The following table gathers 10 crystals of space group P3m1, together with their lattice parameter a, elastic constant C44 and effective hole mass as calculated at the LDA level in VASP 6.6.1.

```
crystal    a (Å)  C44 (GPa)  hole mass (mₑ)
Ga2AsP     3.876      40.16             0.2
B6Sb5As    3.632      83.72             0.2
Cd6SeS5    4.112      15.36             0.3
Al2AsP     3.920      34.13             0.3
YAgSe2     4.138       9.09             0.4
Y2Al3GaN6  3.084     109.71             0.6
TiSi3C4    3.120      52.51             0.6
ScAlInN3   3.099     119.19             0.7
LiBS2      3.287      11.96             0.9
ScAl4GaN6  3.157      66.46             0.9
```

The elastic constant C44 ranges from 9.09 GPa for YAgSe2 up to 119.19 GPa for ScAlInN3. Crystals with a higher elastic constant C44 tend to have a smaller lattice parameter a. Contrary to this tendency, Ga2AsP has a higher elastic constant C44 than LiBS2 (40.16 GPa against 11.96 GPa), while its lattice parameter a is larger (3.876 Å against 3.287 Å). A further exception is B6Sb5As. Its elastic constant C44 of 83.72 GPa is higher than that of TiSi3C4, which has 52.51 GPa, but its lattice parameter a is larger, at 3.632 Å compared with 3.120 Å. For the 3 crystals in the table that contain nitrogen, the elastic constant C44 averages 98.45 GPa. The other crystals have a mean elastic constant C44 of 35.28 GPa.